Data brief: mean nearest-neighbour distance and net spin moment per atom of crystals that contain iridium

This brief covers 12 crystals that contain iridium. For each, it gives mean nearest-neighbour distance and net spin moment per atom. The values come from r2SCAN calculations run in VASP 6.6.1.

```
crystal	mean nearest-neighbour distance (Å)	net moment per atom (μB)
Al3Co2Ir (P4/mmm)	2.48	0.10
HfCoIrSi2 (Cmme)	2.38	0.09
Al6CoPtIr4 (P4/mmm)	2.57	0.04
CoNiCuIr (P3m1)	2.49	0.80
FeNi2Ir3Si3 (P3m1)	2.33	0.36
Ir3WO8 (Immm)	1.96	0.06
VIrO4 (Cmmm)	1.93	0.10
Ni4Ir5 (I4/mmm)	2.60	0.56
Ga2CoIr (P4/mmm)	2.57	0.17
AuIr (CsCl type)	2.75	0.50
MnIr (P4/mmm)	2.66	0.00
K2IrF6 (P-3m1)	2.14	0.11
```

For net spin moment per atom, CoNiCuIr leads with 0.80 μB. MnIr comes last with 0.00 μB. In this set, the mean nearest-neighbour distance does not follow the net spin moment per atom in any clear way. Split the table by whether the crystals contain nickel. The 3 that do average 0.57 μB in net spin moment per atom. The rest average 0.13 μB.